Calculations with r2SCAN in VASP were carried out for 11 films that contain nitrogen. The table lists the resulting ionisation energy, electron affinity and band gap. Structural relaxation had been done separately, with PBE.

```
crystal          crystal structure    film  ionisation energy (eV)  electron affinity (eV)  band gap (eV)
Ge3N4(0001)                 P6_3/m   6.2 Å                   6.449                     5.1            1.4
GaInN2(010)                     Cm   6.8 Å                   5.680                     4.6            1.1
InAlN2(11-20)                 P3m1   6.7 Å                   5.572                     4.2            1.4
Al2PN(11-20)                  P3m1   5.2 Å                   5.592                     3.8            1.8
Al3GaPN3(11-20)               P3m1   6.6 Å                   5.144                     3.6            1.5
YIn2N3(010)                   Immm   9.7 Å                   4.152                     3.5            0.7
Sc3In2N5(110)               I4/mmm   6.9 Å                   4.210                     3.3            0.9
ScN(001)                 rock salt   9.0 Å                   3.679                     3.2            0.5
YScN2(110)                  P4/mmm  14.2 Å                   3.340                     2.9            0.4
LuN(001)                 rock salt  14.3 Å                   3.496                     2.9            0.6
MgTiN2(001)                   Pnma  10.7 Å                   4.161                     2.7            1.5
```

In most cases, the crystals with the higher ionisation energy also showed the larger electron affinity. Against the tendency, MgTiN2(001) shows a higher ionisation energy than ScN(001) (4.161 eV vs. 3.679 eV), while its electron affinity is smaller (2.7 eV vs. 3.2 eV).

The 3 crystals that contain scandium had a mean electron affinity of 3.1 eV, the others one of 3.8 eV. Of all entries, Ge3N4(0001) had the largest electron affinity (5.1 eV) and MgTiN2(001) the smallest (2.7 eV).